# Exercise: static permittivity and transverse speed of sound for a set of crystals that contain silicon

For this exercise, the static permittivity and transverse speed of sound of 11 crystals that contain silicon were calculated with PBE, using VASP, and collected in the table below.

| crystal | structure | static relative permittivity | transverse speed of sound (km/s) |
|---|---|---|---|
| SiCO4 | F-43m | 5.2 | 5.738 |
| SnSiO4 | Cmmm | 14.0 | 4.628 |
| SiO2 | P4_12_12 | 4.0 | 4.366 |
| HfSiGeSnO8 | P2 | 19.8 | 3.708 |
| Zr2SiSnO8 | I-4m2 | 36.6 | 3.525 |
| ScInSiGeO7 | P1 | 11.4 | 3.509 |
| Si3SnO8 | C2 | 4.7 | 2.897 |
| Si2As2O | Cmc2_1 | 11.1 | 2.866 |
| SnSiO4 | Pnc2 | 15.1 | 2.727 |
| KAgSiF6 | F-43m | 6.9 | 1.734 |
| Ag2SiF6 | Fm-3m | 13.7 | 1.181 |

The transverse speed of sound did not follow the static permittivity in any clear way here. The highest transverse speed of sound in the table belonged to SiCO4, at 5.738 km/s, while Ag2SiF6 had the lowest transverse speed of sound, at 1.181 km/s.